**Band gap and density for a set of crystals of three elements**

The entries in the table are the band gap and density of 12 crystals of three elements, computed with PBE in VASP 6.6.1.

\begin{tabular}{lrrr}
\hline
crystal & structure & band gap (eV) & density (g/cm³) \\
\hline
SiCO4 & F222 & 6.2 & 2.683 \\
Cs2ClF & R-3m & 4.9 & 3.729 \\
Ca5CdO6 & P2/m & 2.9 & 4.025 \\
NaAgS & I4/mmm & 1.8 & 3.170 \\
ZrGeO4 & Pmn2\_1 & 1.8 & 5.519 \\
KAuBr2 & P-3m1 & 0.9 & 5.410 \\
VSn3O8 & Immm & 0.4 & 6.176 \\
Zn4GeO5 & R3m & 0.3 & 5.232 \\
Fe3Co2Pd & P-3m1 & 0.0 & 8.735 \\
In2TeO2 & I4/mmm & 0.0 & 7.057 \\
ZrVH4 & R-3m & 0.0 & 5.146 \\
Ti3MoSi8 & P2/m & 0.0 & 4.558 \\
\hline
\end{tabular}

As a rule, though not always, a crystal with a higher density has a smaller band gap. An exception is found in ZrGeO4 and Ti3MoSi8, where the crystal with the higher density, ZrGeO4 (5.519 g/cm³ against 4.558 g/cm³), has the larger band gap, 1.8 eV against 0.0 eV. A further exception is found for VSn3O8 and ZrVH4. The density of VSn3O8 is higher (6.176 g/cm³ against 5.146 g/cm³), yet its band gap is larger (0.4 eV against 0.0 eV).

Band gaps calculated with PBE are usually smaller than measured ones. PBE usually gives volumes slightly larger than measured ones, and so densities that are slightly too low.